In this round I calculated volume per atom, density of states near the Fermi level and formation energy for 8 crystals of space group P3m1 that contain silicon using VASP with PBE, and I list the values here. Unlike the other columns, the mean atomic mass needs no calculation beyond the formula.

```
crystal      volume per atom (Å³)  DOS within 0.2 eV of the Fermi level (states/eV per atom)  mean atomic mass (u)  formation energy (eV/atom)
Cu7SiGe                      12.5                                                        0.3                 60.62                        0.01
SiSn2Pb5                     38.6                                                        0.3                162.69                        0.29
TaSi3Ge2C2                   15.1                                                        0.4                 54.31                        0.20
PtSiSnC                      16.7                                                        0.4                 88.47                        0.12
CoPt2Mo3Si3                  16.1                                                        0.4                 91.24                       -0.17
Zr3CoNi2Si3                  16.8                                                        0.6                 59.36                       -0.46
CoNiSi                       10.8                                                        0.7                 48.57                       -0.45
Co2Ni2SiGe                   11.3                                                        0.8                 55.99                       -0.31
```

As far as I can see, the volume per atom tends to follow the mean atomic mass: where the mean atomic mass is higher, the volume per atom is usually larger too. The trend fails for CoPt2Mo3Si3 and Zr3CoNi2Si3. CoPt2Mo3Si3 leads in mean atomic mass, 91.24 u to 59.36 u, and yet its volume per atom of 16.1 Å³ is smaller than the 16.8 Å³ of Zr3CoNi2Si3. The volume per atom ranges from 10.8 Å³ for CoNiSi to 38.6 Å³ for SiSn2Pb5.

I expect the volumes to be slightly too large, as is usual for PBE, and the densities correspondingly slightly too low.